Each of the 14 crystals of space group R-3m in the table has been treated with SevenNet-0 in SevenNet, and the minimum optical phonon frequency and volume per atom given there are the results of these calculations.

```
crystal     min. optical phonon at Γ (cm⁻¹)  volume per atom (Å³)
Ba4CdHgSn2                             25.9                  38.4
YbPbTe2                                41.7                  33.8
Pb2TeO                                -79.4                  25.9
LaY4P5                                 60.8                  23.8
Zr3HfS8                                54.2                  20.4
Rb2PbSeSO6                             25.8                  19.2
NaLiBi2F12                            -53.5                  18.7
TiNb2C                                 76.4                  15.1
ScAgO2                                 91.1                  14.2
Ga5Co2Ru3                              75.1                  13.3
Fe2Co3Pt3                              42.8                  13.0
Mg2GaIn3O8                             76.2                  12.7
Ta4NbC5                                69.6                  11.3
Zr3Si3N8                              139.3                  11.1
```

Within this set, Ba4CdHgSn2 shows the largest volume per atom and Zr3Si3N8 the smallest. Broadly speaking, minimum optical phonon frequency and volume per atom move in opposite directions: the crystals whose minimum optical phonon frequency is higher mostly show a smaller volume per atom. A comparison of ScAgO2 with Ta4NbC5 runs the other way. With 91.1 cm⁻¹ against 69.6 cm⁻¹, the minimum optical phonon frequency of ScAgO2 is higher, while its volume per atom, 14.2 Å³ against 11.3 Å³, is larger. A mean volume per atom of 26.3 Å³ holds for the 3 crystals that contain lead, and one of 17.5 Å³ for all other entries. Between Ba4CdHgSn2 and Rb2PbSeSO6, the minimum optical phonon frequency hardly differs (25.9 cm⁻¹ compared with 25.8 cm⁻¹), while the volume per atom differs markedly (38.4 Å³ compared with 19.2 Å³). When a phonon frequency in the table is negative, it stands for an imaginary frequency. The structure in question is then not stable in this form.